# Work function and density of states near the Fermi level for a set of films that contain nickel

Below are 8 films that contain nickel with their work function and density of states near the Fermi level. I computed every value in CP2K at the rev-vdW-DF2 level. The geometries were relaxed with PBEsol in a separate step before I ran these calculations.

```
crystal         crystal structure                    film  work function (eV)  DOS within 0.2 eV of the Fermi level (states/eV per atom)
Al3Ni(010)                   C2/m                   5.6 Å               4.587                                                        0.6
YNi2B2C(100)               I4/mmm                   3.5 Å               4.559                                                        0.5
CoNiSi4(11-20)               R-3m                   3.8 Å               4.737                                                        0.5
NiSi2(111)               fluorite                  12.4 Å               4.809                                                        0.3
Sc5NiAg4(110)                   –  9 Å, Ag at the surface               3.667                                                        1.0
CoNiRuGe6(110)               Imm2                   9.8 Å               4.529                                                        0.6
Al3Ni2Pt(100)                Cmmm                   6.2 Å               5.031                                                        0.5
NiPdSi4(11-20)               R-3m                   7.9 Å               4.752                                                        0.3
```

Crystals with a higher density of states near the Fermi level mostly have a smaller work function. Al3Ni2Pt(100) has a higher density of states near the Fermi level than NiPdSi4(11-20) (0.5 states/eV per atom against 0.3 states/eV per atom), yet its work function is larger (5.031 eV against 4.752 eV). I find the largest work function for Al3Ni2Pt(100) (5.031 eV) and the smallest work function for Sc5NiAg4(110) (3.667 eV).